Calculated elastic constant C11 and Debye temperature for crystals of space group I-42d

Below are elastic constant C11 and Debye temperature for 12 crystals of space group I-42d. The values come from PET-OMAD-S calculations run in UPET 0.3.1.

```
crystal  C11 (GPa)  elastic Debye temperature (K)
InBN2        409.2                          663.2
NaAlS2        77.9                          303.2
InAgS2        73.4                          205.2
MgHgTe2       42.6                          123.0
LiPN2        257.6                          906.8
CO2          314.5                         1049.5
AgInTe2       53.2                          170.1
MgGeAs2       82.3                          278.0
AgGaS2        89.0                          250.9
Cd2TeSe       55.2                          162.7
ZnSnSb2       60.0                          199.8
NaGaS2        75.5                          259.2
```

409.2 GPa for InBN2 is the highest elastic constant C11 listed. The lowest is 42.6 GPa, for MgHgTe2. As a rule, where the elastic constant C11 is higher, the Debye temperature is higher too. AgGaS2 and NaAlS2 go against this. AgGaS2 has the higher elastic constant C11 (89.0 GPa against 77.9 GPa), yet its Debye temperature is lower: 250.9 K against 303.2 K. Averaged over the 3 crystals that contain tellurium, the elastic constant C11 comes to 50.3 GPa. Over the others it comes to 159.9 GPa.